Data brief: Young's modulus and maximum zone-centre phonon frequency without LO shift of crystals of space group C2/m

Calculated values of Young's modulus and maximum zone-centre phonon frequency without LO shift are given for 9 crystals of space group C2/m. The calculations used PET-MAD-S 1.6 in UPET 0.3.1.

```
crystal      Young's modulus (GPa)  max. phonon at Γ, no LO shift (cm⁻¹)
Cd2Sn2Te3Se                   56.6                                   126
Zr2NbV2Re                    149.9                                   280
Ti2Nb3N5                     332.1                                   588
Zr2TiSnS8                     69.3                                   349
WMo6                         258.2                                   215
Mg3Te2Se                      83.0                                   301
ZrWSi4                       237.3                                   373
Sn2Pb2Te3Se                   54.4                                   114
Pb7Se5S2                      60.9                                   196
```

As a tendency, a higher Young's modulus goes with a higher maximum zone-centre phonon frequency without LO shift. For WMo6 and Zr2TiSnS8 the order is different: WMo6 has the higher Young's modulus (258.2 GPa versus 69.3 GPa), while its maximum zone-centre phonon frequency without LO shift (215 cm⁻¹) is lower than that of Zr2TiSnS8 (349 cm⁻¹).